# Maximum atomic spin moment, substitution energy and density of states near the Fermi level for a set of gallium-doped crystals

Below are maximum atomic spin moment, substitution energy and density of states near the Fermi level of 8 gallium-doped crystals, calculated with r2SCAN using VASP.

| crystal | crystal structure | defect | max. spin moment of an atom (μB) | substitution energy (eV) | DOS within 0.4 eV of the Fermi level (states/eV per atom) |
|---|---|---|---|---|---|
| MnPt3 | Cu3Au type | Ga-doped, cell of 32 atoms | 4.044 | 0.34 | 0.680 |
| MnAl2Ni3 | P4/mmm | Ga-doped, cell of 24 atoms | 3.851 | 1.87 | 0.465 |
| MnCo2Si | Heusler | Ga-doped, cell of 32 atoms | 3.169 | 0.93 | 0.338 |
| Cr2HgS4 | spinel | Ga-doped, cell of 28 atoms | 3.111 | -0.75 | 0.213 |
| Mn3Al10 | P6_3/mmc | Ga-doped, cell of 26 atoms | 2.149 | 0.29 | 0.395 |
| Co | hcp | Ga-doped, cell of 36 atoms | 1.800 | -0.18 | 0.861 |
| FeCo3B4 | Pm | Ga-doped, cell of 32 atoms | 1.671 | 2.28 | 0.389 |
| TiAlCo2 | Heusler | Ga-doped, cell of 32 atoms | 0.816 | 0.42 | 0.356 |

Of all entries, Ga-doped MnPt3 has the largest maximum atomic spin moment (4.044 μB) and Ga-doped TiAlCo2 the smallest (0.816 μB). Sorting the table by density of states near the Fermi level leaves the maximum atomic spin moment without any clear pattern.